This table lists the work function and maximum atomic spin moment of 9 single layers, as calculated with LDA in Quantum ESPRESSO. Relaxation of the structures had been done with PBE in advance.

| crystal | work function (eV) | max. spin moment of an atom (μB) |
|---|---|---|
| CdFeBr4 | 5.499 | 3.463 |
| FeCl2 | 5.685 | 3.458 |
| FeBr2 | 5.426 | 3.457 |
| FeI2 | 5.188 | 3.415 |
| CrPTe4 | 5.033 | 2.684 |
| CdCoBr4 | 6.110 | 2.431 |
| CrSe2 | 5.660 | 2.267 |
| VCl3 | 5.942 | 1.718 |
| TiCl3 | 5.346 | 0.754 |

With 3.463 μB, CdFeBr4 has the largest maximum atomic spin moment listed, while TiCl3 has the smallest at 0.754 μB. Across the table, knowing the work function of a crystal says little about its maximum atomic spin moment. With almost equal work function (5.685 eV for FeCl2, 5.660 eV for CrSe2), the two still differ clearly in maximum atomic spin moment: 3.458 μB and 2.267 μB. Maximum atomic spin moment averages 3.448 μB among the 4 crystals that contain iron and 1.971 μB among the others.